This table summarizes calculated values of volume per atom, electronic permittivity, density and band gap for 14 crystals that contain potassium. Each value comes from PBEsol, as implemented in Quantum ESPRESSO 7.5. It is worth recalling that PBEsol tends to give band gaps smaller than those measured.

| crystal | structure | volume per atom (Å³) | electronic relative permittivity | density (g/cm³) | band gap (eV) |
|---|---|---|---|---|---|
| KAlTe2 | I4/mcm | 30.939 | 6.77 | 4.31 | 1.57 |
| CsKMgTe2 | P-4m2 | 40.537 | 4.96 | 3.70 | 1.29 |
| KIO3 | R3m | 17.064 | 4.14 | 4.17 | 2.14 |
| KNaSe | Pnma | 27.418 | 4.09 | 2.85 | 2.07 |
| K2Te | antifluorite | 43.694 | 3.55 | 2.61 | 2.18 |
| K2PtCl6 | Fm-3m | 25.282 | 3.44 | 3.55 | 1.69 |
| KI | CsCl type | 37.439 | 3.41 | 3.68 | 3.32 |
| K3LiI4 | Pm-3m | 39.293 | 3.17 | 3.34 | 3.42 |
| K4H3Cl | Pm-3m | 25.262 | 2.70 | 1.60 | 3.22 |
| K4ICl3 | Pm-3m | 33.928 | 2.52 | 2.38 | 4.55 |
| KAlSiO4 | P6_3 | 14.438 | 2.49 | 2.60 | 4.56 |
| K2NaCl3 | P-3m1 | 27.264 | 2.46 | 2.11 | 5.01 |
| K2NaAlF6 | Fm-3m | 13.417 | 2.02 | 3.00 | 7.00 |
| KHF2 | I4/mcm | 13.271 | 1.94 | 2.44 | 7.10 |

- At one end of the range stands KAlTe2, with an electronic permittivity of 6.77, and at the other KHF2, with 1.94.
- On the whole, the electronic permittivity is lower where the band gap is larger, although the trend is not strict.
- Not every pair follows this pattern. Although KIO3 has a larger band gap than K2PtCl6, 2.14 eV versus 1.69 eV, its electronic permittivity of 4.14 is higher than that of K2PtCl6, which is 3.44.
- For the 3 entries that contain tellurium, the mean electronic permittivity comes to 5.09. The other entries average 2.94.